Calculated mean nearest-neighbour distance, elastic constant C33 and Debye temperature of crystals of four elements

The table below holds the mean nearest-neighbour distance, elastic constant C33 and Debye temperature for 8 crystals of four elements. All values are computed with SevenNet-0 in SevenNet 0.13.0.

```
crystal            mean nearest-neighbour distance (Å)  C33 (GPa)  elastic Debye temperature (K)
Zn2GeSnAs4 (I-4)                                2.5098      66.70                            195
MnAlInCu (P4mm)                                 2.6414     102.43                            215
Al4SbAs2P (P3m1)                                2.4646     124.86                            315
Al4NiAgRu2 (R-3m)                               2.5108     182.55                            317
Hf2TiP2O (I4/mmm)                               2.3280     253.74                            357
Al5CoNi3Cu (P4mm)                               2.4934     168.01                            358
ScAlIn2O6 (R3)                                  2.0079     219.60                            517
Sc2AlInO6 (P-6m2)                               2.0160     246.27                            558
```

The elastic constant C33 is highest for Hf2TiP2O, at 253.74 GPa, and lowest for Zn2GeSnAs4, at 66.70 GPa. Crystals with a higher elastic constant C33 mostly have a higher Debye temperature as well. Compare Hf2TiP2O with ScAlIn2O6. With 253.74 GPa against 219.60 GPa, Hf2TiP2O has a higher elastic constant C33, yet its Debye temperature of 357 K is lower than the 517 K of ScAlIn2O6.